Results for crystals of space group Pm-3m: band gap, density and volume per atom

Calculations with SCAN in VASP 6.6.1 yield the band gap, density and volume per atom for 8 crystals of space group Pm-3m. These values make up the table.

| crystal | band gap (eV) | density (g/cm³) | volume per atom (Å³) |
|---|---|---|---|
| Ba4Te3S | 2.057 | 4.835 | 41.4 |
| Sr4Te3S | 2.259 | 4.494 | 35.3 |
| Ca4Te3S | 2.095 | 3.950 | 30.2 |
| Sr3BiN | 0.442 | 5.657 | 28.5 |
| As | 0.000 | 6.354 | 19.6 |
| Si | 0.000 | 2.956 | 15.8 |
| Co3NiSi8 | 0.000 | 5.101 | 12.5 |
| LaB6 | 0.000 | 4.760 | 10.2 |

The series Ca4Te3S 2.095 eV, Sr4Te3S 2.259 eV, Ba4Te3S 2.057 eV replaces one element by its heavier homologues. The band gap shows no steady trend along it. Crystals with a larger volume per atom tend to have a larger band gap as well.

The tendency does not hold for Ba4Te3S and Sr4Te3S. Although the volume per atom is larger for Ba4Te3S, at 41.4 Å³ compared with 35.3 Å³, its band gap of 2.057 eV is smaller than the 2.259 eV of Sr4Te3S. The 3 crystals that contain sulfur have a mean band gap of 2.137 eV. The others average 0.088 eV.